# Surface energy and mean nearest-neighbour distance of films with (11-20) faces that contain ruthenium

For 15 films with (11-20) faces that contain ruthenium I give here the surface energy and mean nearest-neighbour distance. The values come from my own calculations with PBEsol, run in VASP.

| crystal | crystal structure | film | surface energy (J/m²) | mean nearest-neighbour distance (Å) |
|---|---|---|---|---|
| TaRu(11-20) | R-3m | 4.4 Å | 2.678 | 2.620 |
| IrRu(11-20) | R-3m | 6.7 Å | 3.391 | 2.570 |
| RuMo(11-20) | WC type | 5.5 Å | 3.020 | 2.570 |
| RhRu(11-20) | R-3m | 5.3 Å | 3.111 | 2.530 |
| NiPtRu2(11-20) | P3m1 | 8.1 Å | 2.990 | 2.491 |
| PtRu(11-20) | WC type | 4.1 Å | 2.730 | 2.486 |
| NiRu(11-20) | R-3m | 7.8 Å | 2.938 | 2.460 |
| Al4CoRu(11-20) | R-3m | 6.1 Å | 1.635 | 2.413 |
| Al6CoNiRu(11-20) | P3m1 | 6.0 Å | 1.635 | 2.407 |
| CoNiRu(11-20) | P3m1 | 6.4 Å | 2.768 | 2.391 |
| CoRu(11-20) | R-3m | 3.9 Å | 3.056 | 2.390 |
| IrRuSi4(11-20) | R-3m | 3.8 Å | 1.547 | 2.348 |
| NiRuSi4(11-20) | R-3m | 3.9 Å | 1.485 | 2.325 |
| RuMoN2(11-20) | P6_3/mmc | 5.7 Å | 1.983 | 2.020 |
| Ru2N(11-20) | R-3m | 5.4 Å | 1.306 | 1.868 |

On the whole, the surface energy is higher where the mean nearest-neighbour distance is larger. TaRu(11-20) has a larger mean nearest-neighbour distance than CoRu(11-20) (2.620 Å against 2.390 Å), yet its surface energy is lower: 2.678 J/m² against 3.056 J/m². With mean nearest-neighbour distances of 2.407 Å and 2.390 Å, Al6CoNiRu(11-20) and CoRu(11-20) are almost alike in this respect. Their surface energies, 1.635 J/m² and 3.056 J/m², are not. Of the crystals listed, IrRu(11-20) has the highest surface energy, 3.391 J/m², and Ru2N(11-20) the lowest, 1.306 J/m².